Crystals of four elements: density and effective hole mass

For 13 crystals of four elements, unnamed-code calculations at the PBEsol level give the density and effective hole mass shown below.

| crystal | structure | density (g/cm³) | hole mass (mₑ) |
|---|---|---|---|
| SrHf2PbO6 | Imm2 | 9.1 | 1.79 |
| BaHfSn2O7 | Imma | 7.6 | 1.03 |
| La2ScInO6 | P2_1/c | 6.6 | 1.15 |
| CsNbWO6 | Imma | 6.0 | 1.56 |
| AlGa3Hg2Se4 | Cm | 6.0 | 0.39 |
| AlGa4InAs6 | Cm | 5.1 | 0.08 |
| ZnCd4TeS4 | I-4m2 | 5.1 | 0.52 |
| Sr2SiGeN4 | I-4 | 5.1 | 1.29 |
| Zn3Cd2TeS4 | Imm2 | 4.9 | 0.49 |
| Zn2Cd2SeS3 | R3m | 4.9 | 0.29 |
| ZnAg2SiS4 | Pmn2_1 | 4.5 | 1.08 |
| Mg2Zn2CdS5 | Imm2 | 3.5 | 0.58 |
| KNa2LiO2 | I4mm | 2.1 | 2.43 |

Of all entries, SrHf2PbO6 has the highest density (9.1 g/cm³) and KNa2LiO2 the lowest (2.1 g/cm³). Effective hole mass and density are not clearly related in these data.